**Mean nearest-neighbour distance, band gap and formation energy in crystals of three elements**

We use GPAW to calculate, with PBE+D3(BJ), the mean nearest-neighbour distance, band gap and formation energy of 8 crystals of three elements. The table collects the results.

| crystal | structure | mean nearest-neighbour distance (Å) | band gap (eV) | formation energy (eV/atom) |
|---|---|---|---|---|
| Pt2Te3S | P3m1 | 2.62 | 0.00 | −0.3768 |
| WTeS | C2/m | 2.50 | 0.70 | −0.5089 |
| AlGaCl6 | C2 | 2.34 | 3.64 | −1.4425 |
| Bi3SbS6 | R-3m | 2.73 | 0.36 | −0.4491 |
| MgHgCl4 | P-4m2 | 2.45 | 2.44 | −1.2973 |
| NbPtSe4 | P2/m | 2.55 | 0.00 | −0.4447 |
| TaSeS | P-3m1 | 2.51 | 0.00 | −1.0011 |
| Sn4Se5S3 | Pm | 2.65 | 0.55 | −0.4368 |

If we take the 5 crystals that contain sulfur, their band gap averages 0.32 eV. The rest average 2.03 eV. The band gap and the formation energy mostly move in opposite directions in this table. Sn4Se5S3 and TaSeS break the tendency. The band gap is larger for Sn4Se5S3 (0.55 eV, against 0.00 eV), while the formation energy is higher for Sn4Se5S3 (−0.4368 eV/atom, against −1.0011 eV/atom).